Computed elastic constant C12 and minimum optical phonon frequency for crystals that contain tantalum

We calculated the elastic constant C12 and minimum optical phonon frequency of 17 crystals that contain tantalum with PBEsol in VASP 6.6.1. The table collects the results.

```
crystal       structure  C12 (GPa)  min. optical phonon at Γ (cm⁻¹)
Ta2NbN3             R32     221.83                            220.8
TaNbN2            P-3m1     281.88                            179.6
TaCo3        Cu3Au type     203.09                            172.6
TaNbCo6          P4/mmm     199.28                            140.5
TaGaNi2         Heusler     204.81                            139.6
TaTlPt     half-Heusler     141.16                            131.4
HfTaC2             R-3m     142.30                            128.4
TaAlNi2         Heusler     188.50                            127.5
TaAl3Ni2         P4/mmm      98.86                            107.7
TiTaCu           P4/nmm     134.13                            100.1
TaCu3S4           P-43m      15.77                             90.4
Ta3Ga2           P4/mbm     125.28                             81.8
TaN            wurtzite     187.32                             79.4
Ti2Ta3           I4/mmm     143.76                             67.6
NaTaO2         P6_3/mmc     112.55                             58.0
TaMo3C4           Pm-3m     162.98                            -68.5
Sr2TaGaO6         Fm-3m     117.05                           -110.8
```

Ta2NbN3 has the highest minimum optical phonon frequency in the table (220.8 cm⁻¹), and Sr2TaGaO6 has the lowest minimum optical phonon frequency (-110.8 cm⁻¹). In general, the minimum optical phonon frequency is higher for crystals whose elastic constant C12 is higher. TaMo3C4 runs against this tendency: its elastic constant C12 is higher than that of TaAl3Ni2 (162.98 GPa vs. 98.86 GPa), but its minimum optical phonon frequency is lower (-68.5 cm⁻¹ vs. 107.7 cm⁻¹). TaN is a further exception: its elastic constant C12 is higher than that of TaTlPt (187.32 GPa vs. 141.16 GPa), yet its minimum optical phonon frequency is lower than that of TaTlPt (79.4 cm⁻¹ vs. 131.4 cm⁻¹). The mean minimum optical phonon frequency is 180.3 cm⁻¹ for the 3 crystals that contain niobium and 78.9 cm⁻¹ for the others. Negative frequencies in the table denote imaginary modes, indicating that the structure is not stable in this form.